Overview of extinction coefficient at 589 nm and static permittivity in crystals that contain sulfur

This table collects calculated extinction coefficient at 589 nm and static permittivity for 9 crystals that contain sulfur. The calculations used PBEsol and were carried out in VASP 6.6.1.

| crystal | extinction coefficient at 589 nm | static relative permittivity |
|---|---|---|
| CuBS2 (I-42d) | 0.01 | 10 |
| Mg3ZnS4 (P-43m) | 0.00 | 7 |
| In2S3 (Cc) | 0.16 | 11 |
| LaSO (Cmce) | 0.06 | 16 |
| ZnS (P6_3mc) | 0.01 | 9 |
| AlCuS2 (P6_3/mmc) | 0.19 | 10 |
| Ga2TeS2 (I4_1md) | 0.04 | 10 |
| YCuS2 (P-4m2) | 0.31 | 11 |
| CuCSN (P6_3mc) | 0.00 | 6 |

As a rule, the extinction coefficient at 589 nm rises as the static permittivity rises, although individual crystals deviate. LaSO is an exception to this: its static permittivity is higher than that of AlCuS2 (16 against 10), yet its extinction coefficient at 589 nm is lower (0.06 against 0.19).